Values of band gaps for 15 crystals that contain silicon are given below. They were calculated with VASP 6.6.1 at the PBE0 level. The geometries used here come from a prior PBE relaxation. Mean atomic masses are given from the formula and are not calculation results.

```
crystal        structure  mean atomic mass (u)  band gap (eV)
Si3Sn              P-4m2                    51          1.444
Si3N4              I-43d                    20          6.265
MgZnSi2N4           P2/m                    25          4.410
Ge2SiN4              R3m                    33          3.869
Si5Ge3             P-43m                    45          1.779
La3Si2N3O4          Immm                    48          2.869
HfSi2O6               C2                    37          7.467
Si3N4              Fd-3m                    20          5.385
TiSiO4            Pmc2_1                    23          5.987
SiGe3              P-4m2                    61          1.458
SiPbO4              P2_1                    50          3.144
Mg2Si       antifluorite                    26          1.270
SnSiO4              Cmmm                    35          4.343
SiO2            P4_12_12                    20          8.068
Si2GeN4            I-42d                    26          5.290
```

The band gap and the mean atomic mass tend to move in opposite directions in this table. Compare HfSi2O6 with MgZnSi2N4. The band gap is 7.467 eV for HfSi2O6 and 4.410 eV for MgZnSi2N4. The mean atomic mass is 37 u for HfSi2O6 and 25 u for MgZnSi2N4, so HfSi2O6 has the higher mean atomic mass despite its larger band gap. For SiO2 the band gap is 8.068 eV, the largest value here. For Mg2Si it is 1.270 eV, the smallest value.